Maximum shift of a host atom, defect formation energy and density of states near the Fermi level of point defects in crystals that contain oxygen

Listed here are 11 point defects in crystals that contain oxygen with their maximum shift of a host atom, defect formation energy and density of states near the Fermi level, calculated with LDA in the unnamed plane-wave code.

```
crystal    crystal structure                                               defect  max. shift of a host atom (Å)  defect formation energy (eV)  DOS within 0.4 eV of the Fermi level (states/eV per atom)
CoO                     R-3m                     O interstitial, cell of 29 atoms                          0.701                         0.682                                                       0.76
Y2Ru2O7                Fd-3m            O vacancy (next to 4 Y), cell of 43 atoms                          0.173                         6.485                                                       0.70
Li2FeNiO4              I-4m2    Fe-on-Li antisite (site 1 of 2), cell of 32 atoms                          0.178                         2.505                                                       0.65
Ba2IrO4               I4/mmm                     O interstitial, cell of 36 atoms                          0.309                         0.647                                                       0.55
TiIrO4                  Cmmm  O vacancy (next to 1 Ir and 2 Ti), cell of 23 atoms                          0.485                         4.279                                                       0.43
BaTaNb2O6               Amm2                    Nb interstitial, cell of 31 atoms                          0.419                         1.779                                                       0.33
Sr2TiNbO6             P4/mmm  O vacancy (next to 1 Nb and 1 Ti), cell of 29 atoms                          0.166                         6.740                                                       0.30
TiVO4                   Cmmm                     O interstitial, cell of 25 atoms                          0.434                         0.488                                                       0.25
Ti2NbWO8                  Pm           Ti vacancy (site 1 of 2), cell of 23 atoms                          0.252                         5.969                                                       0.17
GaAgO2                  P3m1                  Ga-on-Ag antisite, cell of 36 atoms                          0.530                        -3.104                                                       0.08
Ti2NbVO8                Cmm2           Ti vacancy (site 1 of 2), cell of 23 atoms                          0.263                         6.241                                                       0.00
```

We find no clear link between the density of states near the Fermi level and the defect formation energy here. The mean density of states near the Fermi level is 0.20 states/eV per atom over the 4 crystals that contain niobium and 0.49 states/eV per atom over the remaining ones.